### The formation energy and mean nearest-neighbour distance of crystals of space group R-3

For 15 crystals of space group R-3, the table gives the formation energy and mean nearest-neighbour distance. These are calculated values, obtained with MACE-MPA-0 in MACE 0.3.16. Only the mean atomic mass is not a calculated result. It is obtained from the chemical formula.

| crystal | mean atomic mass (u) | formation energy (eV/atom) | mean nearest-neighbour distance (Å) |
|---|---|---|---|
| CaZnC2O6 | 22.5 | −2.0157 | 1.49 |
| ScAlO3 | 24.0 | −3.3723 | 1.93 |
| CaSnB2O6 | 27.6 | −2.5824 | 1.56 |
| MgGeO3 | 29.0 | −2.2858 | 1.92 |
| LaScB2O6 | 30.1 | −3.2300 | 1.57 |
| SrSnB2O6 | 32.4 | −2.5757 | 1.57 |
| Li16Ta2As8O | 40.3 | −0.7731 | 2.41 |
| CaSnO3 | 41.4 | −2.4239 | 2.13 |
| Na2NbBiO6 | 44.4 | −1.8957 | 2.09 |
| GaInO3 | 46.5 | −1.8354 | 2.01 |
| La2TeO6 | 55.7 | −2.6209 | 2.04 |
| Ba2SrRuO6 | 55.9 | −2.2534 | 2.16 |
| NaBiO3 | 56.0 | −1.3260 | 2.18 |
| MnMo6Se8 | 84.2 | −0.4628 | 2.56 |
| Pd3PtSe8 | 95.5 | −0.2685 | 2.53 |

Crystals with a larger mean nearest-neighbour distance mostly have a higher mean atomic mass as well, though the trend is not strict. The trend does not hold for Li16Ta2As8O and La2TeO6. With 2.41 Å against 2.04 Å, Li16Ta2As8O has the larger mean nearest-neighbour distance, and still its mean atomic mass, at 40.3 u, is lower than that of La2TeO6, at 55.7 u. Of all the crystals listed, MnMo6Se8 has the largest mean nearest-neighbour distance (2.56 Å) and CaZnC2O6 the smallest (1.49 Å).

Not every crystal here is known to be makeable. Calculations like these cannot show that, and some of the crystals exist only on paper.